**Point defects in crystals that contain gold: defect formation energy and maximum gap near the Fermi level**

The table holds calculated defect formation energy and maximum gap near the Fermi level for 10 point defects in crystals that contain gold. The method was PBEsol, and the program was Quantum ESPRESSO 7.5.

```
crystal    crystal structure                                                    defect  defect formation energy (eV)  max. gap near the Fermi level (eV)
RbAu               CsCl type                              Au vacancy, cell of 31 atoms                         -0.40                                0.42
AgAuO                   Cmme                              Ag vacancy, cell of 23 atoms                          0.35                                0.69
SrCaAu4O8                I-4                 O vacancy (site 1 of 2), cell of 27 atoms                          2.18                                1.16
CrAuS2                  R-3m                          C interstitial, cell of 33 atoms                          3.42                                0.35
Au2O3                   Fdd2                 O vacancy (2-fold site), cell of 29 atoms                          0.72                                0.67
Au2O                   Pn-3m                               O vacancy, cell of 23 atoms                          0.36                                0.67
CsAuCl3               I4/mmm                Au vacancy (2-fold site), cell of 29 atoms                          1.00                                1.23
V2CrAuO7                  C2  O vacancy (next to 1 Au, 1 Cr and 1 V), cell of 32 atoms                          3.10                                0.53
LiAuO                   Cmme                              Au vacancy, cell of 23 atoms                          0.95                                1.63
Cu2AuI3                 P3m1                Cu vacancy (site 2 of 4), cell of 35 atoms                         -0.25                                0.60
```

Is the defect formation energy related to the maximum gap near the Fermi level here? The table shows no clear link. The maximum gap near the Fermi level ranges from 0.35 eV for the C interstitial in CrAuS2 to 1.63 eV for the Au vacancy in LiAuO. The energies below are for neutral defects, with atoms exchanged with the pure elements.